# Poisson's ratio and Young's modulus calculated for crystals that contain iron

The Poisson's ratio and Young's modulus shown here were obtained from EAM calculations in LAMMPS for 15 crystals that contain iron. No calculation was needed for the mean atomic mass, as it was obtained from the formula of each crystal.

```
crystal,structure,Poisson's ratio,Young's modulus (GPa),mean atomic mass (u)
Ta3Fe,Fm-3m,0.3814,123.5,149.67
FeW,CsCl type,0.3235,292.6,119.84
Fe3CoPt3,Cm,0.3951,98.2,115.96
FeCoNiPt,Pmmm,0.3641,142.0,92.14
FeNi2Pt,F-43m,0.3780,146.8,92.08
FeNi2Pt,Pmmm,0.3628,154.6,92.08
Fe3Pt,Cu3Au type,0.3947,100.5,90.65
FeMo2,P-3m1,0.2869,256.9,82.58
Fe2Ni4PdPt,Pm,0.3511,146.8,81.00
Fe2CoNiPd2,Amm2,0.3568,138.0,73.69
FeCoNiCu,Pmm2,0.3258,145.9,59.25
Fe2CoCu,I4/mmm,0.3595,110.2,58.54
FeCoNi2,Cmmm,0.3242,173.1,58.04
FeCoNi2,I-4m2,0.3260,167.3,58.04
Fe2CoNi2,I4mm,0.3382,144.0,57.60
```

Of all the crystals in the table, Fe3CoPt3 had the highest Poisson's ratio (0.3951), and FeMo2 had the lowest Poisson's ratio (0.2869). I found that a higher Poisson's ratio usually went together with a lower Young's modulus. The trend was broken by FeNi2Pt (F-43m) and Fe2CoNiPd2: although the Poisson's ratio of FeNi2Pt (F-43m) (0.3780) was higher than that of Fe2CoNiPd2 (0.3568), its Young's modulus (146.8 GPa) was higher than that of Fe2CoNiPd2 (138.0 GPa). Splitting the table into the 6 crystals that contain platinum and the rest gave a mean Poisson's ratio of 0.3743 for the first group and 0.3358 for the second. Although the Poisson's ratio of FeW (0.3235) was very close to that of FeCoNi2 (Cmmm) (0.3242), the Young's modulus was clearly different: 292.6 GPa for FeW and 173.1 GPa for FeCoNi2 (Cmmm).